Listed below are 14 point defects in crystals that contain germanium with their distance to the site's neighbours, density of states near the Fermi level and change in volume per atom, all calculated with PBE using CP2K.

```
crystal     crystal structure                      defect  mean distance to neighbours (Å)  DOS within 0.4 eV of the Fermi level (states/eV per atom)  change in volume (%)
TiSiGe                     P2                      25% Sc                           2.9535                                                       0.45                 3.753
WSiGe                      Cm                    11.1% Bi                           2.8197                                                       0.25                 3.333
Ge7C                     P3m1                    3.57% Bi                           2.6889                                                       0.16                 3.177
Ge7Sn                    Amm2                    7.14% As                           2.5982                                                       0.16                 1.657
Si8Ge7C                  Amm2                    7.14% Sb                           2.5788                                                       0.07                 1.432
Ge7Pb                    P3m1  In-doped, cell of 32 atoms                           2.6232                                                       0.14                 1.277
Si3GeSnC3                P3m1                     16.7% N                           1.9735                                                       0.17                 0.775
Pt2SiGe                P2_1/m                    6.25% Zn                           2.7802                                                       0.31                 0.643
SiGe2Sn3                 P3m1                       25% P                           2.6461                                                       0.18                 0.255
Ge                    diamond   P-doped, cell of 32 atoms                           2.4693                                                       0.13                 0.203
NiPt3SiGe3                 Pm                    8.33% Pd                           2.7450                                                       0.33                 0.022
Si7Ge3C4                 Imm2                     12.5% N                           1.9292                                                       0.14                -1.238
Si3Ge2C                  Imm2                       25% P                           2.3390                                                       0.14                -2.358
NaAlGe                 P4/nmm                      25% Hf                           3.2351                                                       0.45                -6.403
```

Crystals that contain carbon, 5 in number, have a mean density of states near the Fermi level of 0.14 states/eV per atom, while the rest average 0.27 states/eV per atom. Crystals with a higher density of states near the Fermi level tend to have a larger distance to the site's neighbours. Compared with In-doped Ge7Pb, Si3GeSnC3 with 16.7% N goes against the tendency. Its density of states near the Fermi level is higher (0.17 states/eV per atom against 0.14 states/eV per atom), but its distance to the site's neighbours is smaller (1.9735 Å against 2.6232 Å).